We calculated the change in volume per atom, distance to the site's neighbours and substitution energy of 9 point defects in crystals that contain cadmium with PET-OMAD-S, using UPET, and collected the results in the table below.

| crystal | crystal structure | defect | change in volume (%) | mean distance to neighbours (Å) | substitution energy (eV) |
|---|---|---|---|---|---|
| CdNi3C | Pm-3m | Al-doped, cell of 40 atoms | -0.776 | 2.5802 | -1.28 |
| CdSbS2Br | C2/m | Al-doped, cell of 30 atoms | -0.948 | 2.4928 | -0.88 |
| Li2ZnCdP2 | R3m | Al-doped, +2% biaxial strain in the (0001) plane, cell of 24 atoms | 0.119 | 2.4676 | 0.03 |
| Cd8Au5 | I-43m | Ag-doped, cell of 26 atoms | 0.024 | 3.0179 | 0.14 |
| CdSnSb2 | R3m | P-doped, cell of 28 atoms | -2.066 | 2.6377 | 0.28 |
| Mg2Cd | Cmcm | Zn-doped, cell of 36 atoms | -0.936 | 3.0521 | 0.31 |
| ZnCdTe2 | P3m1 | Cu-doped, cell of 36 atoms | -1.964 | 2.5493 | 0.88 |
| Cd3Te2Se | C2 | As-doped, cell of 24 atoms | -0.340 | 2.6002 | 1.37 |
| CdSe | wurtzite | Re-doped, cell of 36 atoms | -0.744 | 2.4057 | 4.75 |

We see no clear link between the substitution energy and the change in volume per atom for these crystals.